Crystals that contain lutetium: mean nearest-neighbour distance and band gap

Here we look at 9 crystals that contain lutetium. The table shows their mean nearest-neighbour distance and band gap. We calculated these values with LDA, using VASP 6.6.1.

| crystal | structure | mean nearest-neighbour distance (Å) | band gap (eV) |
|---|---|---|---|
| LuCoTeSe | P3m1 | 2.55 | 0.000 |
| LuY | WC type | 3.35 | 0.000 |
| LuMo6S8 | R-3 | 2.41 | 0.000 |
| ThLuAl6 | P-6m2 | 2.81 | 0.000 |
| LuPtBi | half-Heusler | 2.83 | 0.000 |
| La2LuYO6 | Pm | 2.23 | 3.880 |
| LuTaGe2O6 | Fm-3m | 2.14 | 1.472 |
| Lu6AlGaO12 | R-3 | 2.01 | 4.041 |
| RbLuCd6 | C2/m | 2.90 | 0.000 |

Now compare the band gap with the mean nearest-neighbour distance. Crystals with a larger band gap mostly have a smaller mean nearest-neighbour distance. This is a tendency, not a strict rule. Take La2LuYO6 and LuTaGe2O6 as a counterexample. Their band gap values are 3.880 eV and 1.472 eV. Their mean nearest-neighbour distance values are 2.23 Å and 2.14 Å. So La2LuYO6 has the larger band gap, but its mean nearest-neighbour distance is larger. Which crystal has the largest mean nearest-neighbour distance? The answer is LuY, with 3.35 Å. The smallest mean nearest-neighbour distance is found for Lu6AlGaO12, with 2.01 Å.